## The degree of spin polarisation near the Fermi level, density of states near the Fermi level and net spin moment per atom of crystals that contain iron

The table lists the degree of spin polarisation near the Fermi level, density of states near the Fermi level and net spin moment per atom of 8 crystals that contain iron. The values were calculated with WC in Quantum ESPRESSO. All structures were first relaxed with PBEsol. The values were then calculated on these structures.

```
crystal,structure,degree of spin polarisation (%),DOS within 0.2 eV of the Fermi level (states/eV per atom),net moment per atom (μB)
Sc3FeC4,Immm,4.20,0.4,0.1
LaFe2RuO6,R3,87.00,0.5,0.1
FeSn2,I4/mcm,23.46,0.5,0.5
Ti4FeCuIr2,R-3m,30.35,0.8,0.1
Fe4CoNi3,I4/mmm,42.61,0.8,1.7
Fe3NiN,Pm-3m,53.89,1.0,1.6
FeCo,R-3m,54.79,1.1,2.0
Fe3ReN,Pm-3m,48.17,1.4,0.9
```

The table shows a tendency. The higher the density of states near the Fermi level, the larger the net spin moment per atom, in most cases. The tendency does not hold for Ti4FeCuIr2 and FeSn2. The density of states near the Fermi level of Ti4FeCuIr2 is higher: 0.8 states/eV per atom against 0.5 states/eV per atom. But its net spin moment per atom is smaller: 0.1 μB against 0.5 μB. The density of states near the Fermi level of Fe3ReN, 1.4 states/eV per atom, is higher than the 0.8 states/eV per atom of Fe4CoNi3. Even so, the net spin moment per atom of Fe3ReN is smaller, at 0.9 μB compared with 1.7 μB for Fe4CoNi3. This is also an exception.